The transverse speed of sound, elastic constant C11, density of states near the Fermi level and shear modulus of 11 crystals of two elements in this table come from PBE+D3(BJ) calculations in VASP.

\begin{tabular}{lrrrr}
\hline
crystal & transverse speed of sound (km/s) & C11 (GPa) & DOS within 0.2 eV of the Fermi level (states/eV per atom) & shear modulus (GPa) \\
\hline
PtPb2 (I4/mmm) & 0.90 & 83 & 0.61 & 11.41 \\
PdPb2 (I4/mmm) & 1.05 & 90 & 0.60 & 13.58 \\
La3In (Cu3Au type) & 1.72 & 62 & 1.33 & 21.11 \\
La3Pb (Cu3Au type) & 1.72 & 67 & 1.33 & 24.58 \\
La3Sn (Cu3Au type) & 1.93 & 72 & 1.31 & 27.14 \\
PdTe2 (CdI2 type) & 1.95 & 127 & 0.48 & 31.79 \\
ZrTe2 (CdI2 type) & 1.95 & 75 & 0.34 & 25.57 \\
TiTe2 (CdI2 type) & 2.04 & 89 & 0.47 & 27.67 \\
PtSe2 (CdI2 type) & 2.12 & 192 & 0.24 & 43.76 \\
LaH2 (fluorite) & 2.50 & 91 & 0.32 & 33.42 \\
LuH2 (fluorite) & 2.59 & 157 & 0.19 & 64.31 \\
\hline
\end{tabular}

Of all crystals here, LuH2 has the highest transverse speed of sound and PtPb2 the lowest. A higher transverse speed of sound is mostly found in crystals whose shear modulus is higher. Compare La3Sn and ZrTe2: the shear modulus is higher for La3Sn (27.14 GPa, against 25.57 GPa), but the transverse speed of sound is lower (1.93 km/s, against 1.95 km/s). Among the 3 crystals that contain lead, the mean transverse speed of sound is 1.22 km/s. Among the others it is 2.10 km/s.